The following table gives shear modulus and minimum optical phonon frequency for each of 10 crystals of space group P3m1, as calculated at the PET-MAD-S 1.6 level in UPET.

```
crystal      shear modulus (GPa)  min. optical phonon at Γ (cm⁻¹)
AlBP2                       71.2                           140.99
Si5Sn                       44.4                            69.01
ScAl2Ga3N6                  84.5                            68.17
CuPtIrRu                   105.8                            57.30
MgCuSe2                     14.6                            56.94
Si2Ge3Sn                    36.9                            50.13
Zr4Ge3Sn                    14.9                            43.56
Al2GaSb3                    26.6                            43.09
CuAgAuSn                     3.5                            39.06
Mg2Zn3BeTe6                 20.2                            22.80
```

Among these crystals, CuPtIrRu has the highest shear modulus (105.8 GPa), while CuAgAuSn has the lowest (3.5 GPa). There is a general tendency for the shear modulus to be higher in crystals whose minimum optical phonon frequency is higher.

Not every pair follows the rule. For MgCuSe2 the minimum optical phonon frequency is 56.94 cm⁻¹ and for Al2GaSb3 it is 43.09 cm⁻¹, yet the shear modulus of MgCuSe2 (14.6 GPa) is lower than that of Al2GaSb3 (26.6 GPa). CuPtIrRu and MgCuSe2 have nearly the same minimum optical phonon frequency (57.30 cm⁻¹ and 56.94 cm⁻¹), but their shear modulus differs clearly: 105.8 GPa against 14.6 GPa.